# Crystals of space group Fm-3m that contain palladium: maximum atomic spin moment and lattice parameter a

Below are maximum atomic spin moment and lattice parameter a of 9 crystals of space group Fm-3m that contain palladium. All values were calculated with PBE+U using VASP.

```
crystal       max. spin moment of an atom (μB)   a (Å)
Gd6Be15Pd8                                 7.0  11.938
Gd3Pd20P6                                  6.9  12.301
Eu3Pd20Si6                                 6.7  12.428
Gd3Pd20As6                                 6.9  12.584
Eu3Pd20As6                                 6.7  12.669
Eu3Ag8Pd12P6                               6.7  12.718
Gd6Al8Ga8Pd7                               7.0  12.896
Eu6Al16Pd7                                 6.8  13.055
Eu3Cd8Pd4                                  6.8  13.979
```

Eu3Cd8Pd4 has the largest lattice parameter a in the table, 13.979 Å, and Gd6Be15Pd8 the smallest, 11.938 Å. Maximum atomic spin moment and lattice parameter a look unrelated across these entries. For the remaining entries the mean lattice parameter a is 12.970 Å, against 12.430 Å for the 4 that contain gadolinium.